Listed are 10 crystals that contain palladium with their density, mean nearest-neighbour distance and formation energy, as calculated with r2SCAN+D3(BJ) in VASP.

```
crystal        structure  density (g/cm³)  mean nearest-neighbour distance (Å)  formation energy (eV/atom)
PdH12C12N2Cl4        P-1             2.06                                1.297                       -0.24
Pd3P2S8            P-3m1             3.59                                2.100                       -0.45
Nb2PdS6             C2/m             4.66                                2.397                       -1.03
TaNbPdS6              Cm             5.48                                2.398                       -1.04
Nb2PdSe3S3            Cm             5.62                                2.440                       -0.93
PdPt3S8             R-3m             6.69                                2.383                       -0.45
PdO2           CdI2 type             6.82                                2.012                       -0.48
PdPtTe2S2             Pm             8.16                                2.497                       -0.38
PdPtTeS              R3m             9.68                                2.470                       -0.29
PdBi2             I4/mmm            11.86                                2.961                       -0.16
```

The highest density, 11.86 g/cm³, belongs to PdBi2, the lowest, 2.06 g/cm³, to PdH12C12N2Cl4. In most cases the mean nearest-neighbour distance is larger where the density is higher. PdO2 departs from this: its density is higher than that of Nb2PdS6 (6.82 g/cm³ against 4.66 g/cm³), yet its mean nearest-neighbour distance is smaller (2.012 Å against 2.397 Å).